Maximum zone-centre phonon frequency without LO shift, lattice parameter a, minimum optical phonon frequency and density of crystals of space group Im-3 that contain antimony from calculation

Listed below are 7 crystals of space group Im-3 that contain antimony with their maximum zone-centre phonon frequency without LO shift, lattice parameter a, minimum optical phonon frequency and density, all calculated with PET-OMat-S in UPET.

```
crystal    max. phonon at Γ, no LO shift (cm⁻¹)  a (Å)  min. optical phonon at Γ (cm⁻¹)  density (g/cm³)
FeSb3                                       251   9.19                            67.66              7.2
CoSb3                                       255   9.11                            77.46              7.4
NaCo4Sb12                                   240   9.17                            69.36              7.4
NaNi4Sb12                                   200   9.29                            47.77              7.1
RhSb3                                       219   9.37                            70.68              7.6
CaCu4Sb12                                   165   9.54                           -52.02              6.7
NiSb3                                       212   9.24                            60.16              7.2
```

Among all entries, CoSb3 shows the highest minimum optical phonon frequency (77.46 cm⁻¹) and CaCu4Sb12 the lowest (-52.02 cm⁻¹). Crystals with a higher density mostly have a higher minimum optical phonon frequency as well, though not without exceptions. Consider RhSb3 and CoSb3. Although the density of RhSb3 is higher (7.6 g/cm³ against 7.4 g/cm³), its minimum optical phonon frequency is lower: 70.68 cm⁻¹ against 77.46 cm⁻¹.

Negative entries in the phonon table denote imaginary frequencies, which indicate that the structure is not stable in this form.